**Calculated minimum direct gap, mean nearest-neighbour distance and density for crystals of space group Fd-3m**

VASP 6.6.1 calculations at the PBEsol level gave the minimum direct gap, mean nearest-neighbour distance and density of the 6 crystals of space group Fd-3m listed here.

| crystal | minimum direct gap (eV) | mean nearest-neighbour distance (Å) | density (g/cm³) |
|---|---|---|---|
| Si2Bi2O7 | 3.375 | 1.9359 | 8.081 |
| Os2Sb2O7 | 0.266 | 2.0465 | 9.337 |
| La2Si2O7 | 4.081 | 1.9558 | 5.979 |
| Hf3N4 | 0.960 | 2.0987 | 10.836 |
| Ge2Bi2O7 | 2.921 | 2.0127 | 8.522 |
| Sn2Bi2O7 | 2.907 | 2.1355 | 8.490 |

Where the mean nearest-neighbour distance is larger, the minimum direct gap is mostly smaller. Sn2Bi2O7 runs against this: its mean nearest-neighbour distance is larger than that of Os2Sb2O7 (2.1355 Å against 2.0465 Å), but its minimum direct gap is larger (2.907 eV against 0.266 eV).